Calculated density of states near the Fermi level, change in volume per atom and distance to the site's neighbours for point defects in crystals that contain indium

Below are the density of states near the Fermi level, change in volume per atom and distance to the site's neighbours of 9 point defects in crystals that contain indium. None of these numbers are measured. They come from PBE calculations done in VASP.

\begin{tabular}{lrrrrr}
\hline
crystal & crystal structure & defect & DOS within 0.4 eV of the Fermi level (states/eV per atom) & change in volume (\%) & mean distance to neighbours (Å) \\
\hline
InAlSb2 & Pmm2 & Hf-doped, cell of 32 atoms & 0.45 & 0.21 & 3.122 \\
In3Au4Sn & Pmm2 & 25\% Ag & 0.35 & 0.04 & 2.977 \\
InPt5As & P4/mmm & Sn-doped, cell of 28 atoms & 0.28 & 0.21 & 2.876 \\
LuInAu2 & Heusler & 25\% Al & 0.38 & -1.89 & 2.874 \\
Zn5In & R32 & Ga-doped, cell of 24 atoms & 0.27 & 1.16 & 2.871 \\
Ga2InSb2P & P3m1 & Te-doped, cell of 24 atoms & 0.15 & 1.60 & 2.842 \\
GaInSbAs & P3m1 & 25\% Sn, +0.5\% biaxial strain in the (0001) plane & 0.19 & 0.99 & 2.765 \\
GaInSbP & P3m1 & 25\% Si, +2\% biaxial strain in the (0001) plane & 0.21 & 1.19 & 2.560 \\
Ti2InN & P6\_3/mmc & 12.5\% C & 0.52 & 0.64 & 2.114 \\
\hline
\end{tabular}

Of all the entries, Ti2InN with 12.5% C comes out with the highest density of states near the Fermi level (0.52 states/eV per atom) and Te-doped Ga2InSb2P with the lowest (0.15 states/eV per atom). The change in volume per atom and the density of states near the Fermi level broadly run in opposite directions here. A larger change in volume per atom usually means a lower density of states near the Fermi level, though not in every case. The trend does not hold everywhere. Ti2InN with 12.5% C has a larger change in volume per atom than In3Au4Sn with 25% Ag (0.64 % vs. 0.04 %), and still its density of states near the Fermi level (0.52 states/eV per atom) is higher than that of In3Au4Sn with 25% Ag (0.35 states/eV per atom). The mean density of states near the Fermi level is 0.18 states/eV per atom for the 3 crystals that contain gallium and 0.38 states/eV per atom for all the others.